Worked example: elastic constant C44 and elastic constant C13 for crystals of two elements

The elastic constant C44 and elastic constant C13 of 14 crystals of two elements are given below. These values come from calculations with MACE-MPA-0+D3(BJ) in MACE. Note on the mass column: it comes from the formula alone, not from the calculations.

```
crystal	mean atomic mass (u)	C44 (GPa)	C13 (GPa)
SeI2 (rutile)	110.92	1	3.23
HgSe (wurtzite)	139.78	8	32.50
InSe (R3m)	96.90	9	9.43
Bi3Sb5 (R3m)	154.47	12	23.36
SiS2 (P4_2/nmc)	30.74	12	9.02
TiO2 (P3_121)	26.62	13	1.20
HfSe2 (CdI2 type)	112.14	13	5.66
SnS2 (P4_2/nmc)	60.94	13	20.90
GaSe (P6_3mc)	74.35	14	15.08
InO (I4/mmm)	65.41	17	47.36
CdTe (P3_221)	120.00	19	41.88
InP (wurtzite)	72.90	26	39.42
AlO (I4/mmm)	21.49	59	53.56
NbN (I4_1md)	53.46	179	253.28
```

Look at the column for the elastic constant C13. Its largest entry, 253.28 GPa, is that of NbN. Its smallest entry, 1.20 GPa, is that of TiO2. There is a general trend between the elastic constant C13 and the elastic constant C44. It is not strict, but a higher elastic constant C13 mostly means a higher elastic constant C44. An example against the trend is HgSe compared with TiO2. With 32.50 GPa against 1.20 GPa, HgSe has the higher elastic constant C13. Its elastic constant C44, however, is lower: 8 GPa against 13 GPa. Next, compare Bi3Sb5 with HfSe2. This comparison also goes against the tendency. The elastic constant C13 is 23.36 GPa for Bi3Sb5 and 5.66 GPa for HfSe2, so the elastic constant C13 of Bi3Sb5 is higher. The elastic constant C44 is 12 GPa for Bi3Sb5 and 13 GPa for HfSe2. Thus the elastic constant C44 of Bi3Sb5 is lower than that of HfSe2.